# Crystals that contain oxygen compared by band gaps

We calculated the band gaps of 10 crystals that contain oxygen with PBE, using CP2K, and collected the results in the table below. All calculations start from structures relaxed with PBEsol. We list the mean atomic mass for reference. It is taken from the formula rather than computed.

| crystal | structure | band gap (eV) | mean atomic mass (u) |
|---|---|---|---|
| HfWO5 | Pmn2_1 | 1.040 | 63.2 |
| LuNbO4 | Cmmm | 2.258 | 55.3 |
| WSnO5 | Pmm2 | 0.333 | 54.6 |
| KLaHfNbO6 | F-43m | 0.000 | 54.5 |
| CrW3O12 | Pmm2 | 0.000 | 49.7 |
| LiOsO3 | R3c | 0.000 | 49.0 |
| La4Ti3O12 | R-3 | 2.978 | 46.9 |
| Ti2S2O | P-6m2 | 0.000 | 35.2 |
| Na3CuO3 | P4_2/mnm | 1.364 | 25.8 |
| FeBO3 | R-3c | 0.000 | 22.9 |

The band gap does not follow the mean atomic mass in any obvious way here. With mean atomic masses of 55.3 u and 54.5 u, LuNbO4 and KLaHfNbO6 are almost level, but the band gap separates them clearly: 2.258 eV against 0.000 eV.